# Table of volume per atom and formation energy for crystals with the spinel structure

For 8 crystals with the spinel structure, the volume per atom and formation energy were calculated at the MACE-MPA-0 level using MACE 0.3.16. The results are collected in the following table.

```
crystal,volume per atom (Å³),formation energy (eV/atom)
Mg2SiO4,9.8,-2.8916
MgAl2O4,9.7,-3.1287
Fe2HgS4,17.7,-0.2631
Co2CuS4,15.3,-0.4118
MgGa2O4,10.8,-2.2866
ZnAl2S4,18.4,-1.0259
MgIn2O4,13.2,-2.0251
MgAl2S4,19.1,-1.1861
```

In general, the higher the formation energy, the larger the volume per atom, although the trend is not strict. Compare Fe2HgS4 and MgAl2S4: the formation energy is −0.2631 eV/atom for Fe2HgS4 and −1.1861 eV/atom for MgAl2S4, so Fe2HgS4 has the higher formation energy. Its volume per atom, however, is smaller: 17.7 Å³ against 19.1 Å³.